## Computed band gaps of crystals of space group P-6m2

Below you find the band gaps for 7 crystals of space group P-6m2. The numbers are calculated values. We used vdW-DF-C09 in SIESTA. The structures used here come from an earlier relaxation with rVV10. The mean atomic mass is listed for comparison. It is worked out from the formula alone.

| crystal | mean atomic mass (u) | band gap (eV) |
|---|---|---|
| AlN | 20 | 1.9 |
| ZnPbS2 | 84 | 0.3 |
| HgPbS2 | 118 | 0.0 |
| BePbS2 | 70 | 1.1 |
| CdPbS2 | 96 | 0.0 |
| MgPbS2 | 74 | 0.0 |
| BN | 12 | 4.2 |

In most cases a larger band gap goes with a lower mean atomic mass. ZnPbS2 and MgPbS2 break the pattern. ZnPbS2 has the larger band gap, at 0.3 eV against 0.0 eV. Its mean atomic mass, 84 u, is higher than the 74 u of MgPbS2.